For 10 point defects in crystals that contain arsenic, the maximum shift of a host atom and outward shift of the neighbours were calculated with PBE. The program used was VASP 6.6.1. The table below shows the results.

| crystal | crystal structure | defect | max. shift of a host atom (Å) | mean outward shift of neighbours (Å) |
|---|---|---|---|---|
| AlGa2Sb2As | Imm2 | Ga vacancy (next to 4 Sb), cell of 29 atoms | 0.39 | -0.4 |
| Ga4SbAs3 | R3m | As-on-Sb antisite, cell of 32 atoms | 0.13 | -0.1 |
| AlGaAsN | P3m1 | As-on-Al antisite (1-fold site), cell of 32 atoms | 0.26 | 0.0 |
| AlGa2As2P | P3m1 | Ga-on-As antisite (next to 4 Ga), cell of 24 atoms | 0.06 | 0.0 |
| Al3GaAs3P | R3m | Al-on-As antisite (next to 3 Al and 1 Ga), cell of 32 atoms | 0.10 | 0.1 |
| CdPt5As | P4/mmm | Cd-on-As antisite, cell of 28 atoms | 0.12 | 0.1 |
| Ga2InAs3 | P3m1 | In-on-Ga antisite (site 2 of 2), cell of 24 atoms | 0.15 | 0.1 |
| Ga5As3P2 | R3m | As-on-Ga antisite (site 3 of 5), cell of 30 atoms | 0.19 | 0.1 |
| Al8As5P3 | Cm | As-on-Al antisite (site 1 of 8), cell of 32 atoms | 0.17 | 0.1 |
| AlInSbAs | R3m | Sb-on-As antisite, cell of 28 atoms | 0.16 | 0.1 |

Of all crystals in the table, the Ga vacancy in AlGa2Sb2As has the largest maximum shift of a host atom and the Ga-on-As antisite in AlGa2As2P the smallest. There is no clear trend linking the maximum shift of a host atom to the outward shift of the neighbours in this set of crystals.